Exercise: mean nearest-neighbour distance, Poisson's ratio and longitudinal speed of sound across crystals that contain scandium

Consider 8 crystals that contain scandium. For each of them, mean nearest-neighbour distance, Poisson's ratio and longitudinal speed of sound were calculated with SevenNet-l3i5, using SevenNet, and the results are collected in the table.

| crystal | mean nearest-neighbour distance (Å) | Poisson's ratio | longitudinal speed of sound (km/s) |
|---|---|---|---|
| ScAl2GaO6 (Cm) | 1.89 | 0.369 | 6.934 |
| ScAlGaN3 (Imm2) | 2.08 | 0.300 | 8.273 |
| Sc2AlN3 (I4/mmm) | 2.09 | 0.237 | 9.809 |
| ScN (NiAs type) | 2.28 | 0.257 | 9.092 |
| Sc4Se3O3 (R32) | 2.31 | 0.377 | 5.457 |
| ScAlGaInSe6 (R3) | 2.61 | 0.368 | 4.039 |
| ScAlCdTe4 (I-4) | 2.71 | 0.291 | 2.795 |
| ScIn3 (Cu3Au type) | 3.21 | 0.393 | 3.321 |

If the rows are compared pairwise, the one with the higher longitudinal speed of sound usually has the smaller mean nearest-neighbour distance. Sc2AlN3 runs against this trend. Its longitudinal speed of sound is higher than that of ScAl2GaO6 (9.809 km/s against 6.934 km/s), yet its mean nearest-neighbour distance is larger (2.09 Å against 1.89 Å). The 3 crystals that contain nitrogen have a mean longitudinal speed of sound of 9.058 km/s. The others average 4.509 km/s.